Listed below are 7 films with (001) faces with their maximum atomic spin moment, density of states near the Fermi level and work function, all calculated with PBEsol using SIESTA 5.4.2. The geometries used here come from an earlier relaxation with PBE.

```
crystal        crystal structure                     film  max. spin moment of an atom (μB)  DOS within 0.2 eV of the Fermi level (states/eV per atom)  work function (eV)
MnO(001)                       –  11 Å, Mn at the surface                             4.573                                                        0.3                 3.0
TiV3O8(001)                 Immm                    9.8 Å                             1.429                                                        0.4                 5.4
FeGe(001)                  P2_13                    7.0 Å                             2.084                                                        0.8                 4.4
Fe2N(001)                   Pbcn                    9.5 Å                             2.451                                                        1.0                 3.5
AlCo2Cu2(001)             I4/mmm                   14.6 Å                             0.864                                                        1.2                 4.4
CoNiPt(001)                    –  13 Å, Pt at the surface                             1.904                                                        1.3                 5.0
Fe(001)                      bcc                    5.7 Å                             3.106                                                        1.4                 3.5
```

In general, the maximum atomic spin moment is smaller where the work function is larger. An exception appears when CoNiPt(001) is compared with AlCo2Cu2(001). With a work function of 5.0 eV against 4.4 eV, CoNiPt(001) has the larger work function, while its maximum atomic spin moment (1.904 μB) is larger than that of AlCo2Cu2(001) (0.864 μB). The largest maximum atomic spin moment in the table belongs to MnO(001), at 4.573 μB, and the smallest to AlCo2Cu2(001), at 0.864 μB.